Here we collect 8 crystals of space group I-4m2 that contain selenium and their band gap and lattice parameter a. Every value was calculated with PBE, using SIESTA.

```
crystal     band gap (eV)  a (Å)
Mg2ZnSe2S           2.123  4.148
Zn4CdSe5            1.129  4.104
ZnPb2Se2S           1.004  4.447
Mg2HgTe2Se          0.905  4.577
ZnCd2Se2S           0.882  4.219
Sc2GeSe4            0.518  5.542
CaZrAu2Se4          0.000  5.548
ZrHfSe4             0.000  5.332
```

There is a rough trend that the band gap is smaller where the lattice parameter a is larger. The trend breaks for Mg2ZnSe2S and Zn4CdSe5. Mg2ZnSe2S has a lattice parameter a of 4.148 Å and Zn4CdSe5 one of 4.104 Å, yet the band gap is 2.123 eV for Mg2ZnSe2S and 1.129 eV for Zn4CdSe5, so larger for Mg2ZnSe2S.